Calculations with SevenNet-0 in SevenNet provided the density, volume per atom and lattice parameter c of 11 crystals of space group Pmm2 that contain carbon, which are listed in the table below. Unlike the other columns, the mean atomic mass is obtained from the formula rather than from the calculations.

<table>
<tr><th>crystal</th><th>density (g/cm³)</th><th>volume per atom (Å³)</th><th>c (Å)</th><th>mean atomic mass (u)</th></tr>
<tr><td>SiC</td><td>3.1</td><td>10.782</td><td>4.5046</td><td>20</td></tr>
<tr><td>RuW2MoC4</td><td>12.1</td><td>10.469</td><td>5.0725</td><td>77</td></tr>
<tr><td>VW2MoC4</td><td>11.4</td><td>10.212</td><td>5.0216</td><td>70</td></tr>
<tr><td>WMoC2</td><td>12.0</td><td>10.547</td><td>5.0781</td><td>76</td></tr>
<tr><td>TaNbCN</td><td>10.9</td><td>11.439</td><td>5.2341</td><td>75</td></tr>
<tr><td>TaW2MoC4</td><td>13.2</td><td>10.863</td><td>5.1424</td><td>87</td></tr>
<tr><td>TaMoCN</td><td>11.5</td><td>10.914</td><td>5.1228</td><td>76</td></tr>
<tr><td>TaWCN</td><td>14.7</td><td>11.046</td><td>5.1818</td><td>98</td></tr>
<tr><td>TaCrCN</td><td>10.9</td><td>9.859</td><td>4.9493</td><td>65</td></tr>
<tr><td>WMo3C4</td><td>10.2</td><td>10.526</td><td>5.0762</td><td>65</td></tr>
<tr><td>Si11C</td><td>2.4</td><td>18.410</td><td>5.3482</td><td>27</td></tr>
</table>

For most pairs of crystals, the one with the higher mean atomic mass also has the higher density. The comparison of TaNbCN with VW2MoC4 departs from the trend: the mean atomic mass is 75 u for TaNbCN and 70 u for VW2MoC4, but the density is 10.9 g/cm³ and 11.4 g/cm³, so TaNbCN has the lower value. The smaller density of TaNbCN relative to VW2MoC4 comes from the volume per atom alone: 11.439 Å³ for TaNbCN and 10.212 Å³ for VW2MoC4. This outweighs the heavier atoms of TaNbCN. A mean density of 12.3 g/cm³ is found for the 6 crystals that contain tungsten, compared with 7.8 g/cm³ for the rest. In the series TaCrCN 10.9 g/cm³, TaMoCN 11.5 g/cm³, TaWCN 14.7 g/cm³, one element is replaced by the next heavier member of its group, and the density rises at each step.